### Summary of elastic constant C12, formation energy and lattice parameter c for crystals of space group I-42d

Listed below are 7 crystals of space group I-42d together with their elastic constant C12, formation energy and lattice parameter c. Each value comes from a calculation with WC in SIESTA 5.4.2.

<table>
<tr><th>crystal</th><th>C12 (GPa)</th><th>formation energy (eV/atom)</th><th>c (Å)</th></tr>
<tr><td>CdSnSb2</td><td>35.75</td><td>0.037</td><td>13.0028</td></tr>
<tr><td>ZnSnSb2</td><td>38.45</td><td>0.061</td><td>12.7620</td></tr>
<tr><td>MgSiAs2</td><td>44.57</td><td>-0.307</td><td>10.6835</td></tr>
<tr><td>GaAgTe2</td><td>47.74</td><td>-0.155</td><td>12.1881</td></tr>
<tr><td>AlAgTe2</td><td>48.66</td><td>-0.248</td><td>12.1090</td></tr>
<tr><td>GaCuSe2</td><td>55.61</td><td>-0.410</td><td>11.2101</td></tr>
<tr><td>InAgS2</td><td>61.22</td><td>-0.480</td><td>11.3998</td></tr>
</table>

In most cases, a higher elastic constant C12 goes together with a lower formation energy. Comparing ZnSnSb2 with CdSnSb2 shows an exception. The elastic constant C12 of ZnSnSb2 is higher (38.45 GPa against 35.75 GPa), while its formation energy is higher (0.061 eV/atom against 0.037 eV/atom). The highest elastic constant C12 in the table belongs to InAgS2 (61.22 GPa), and the lowest belongs to CdSnSb2 (35.75 GPa).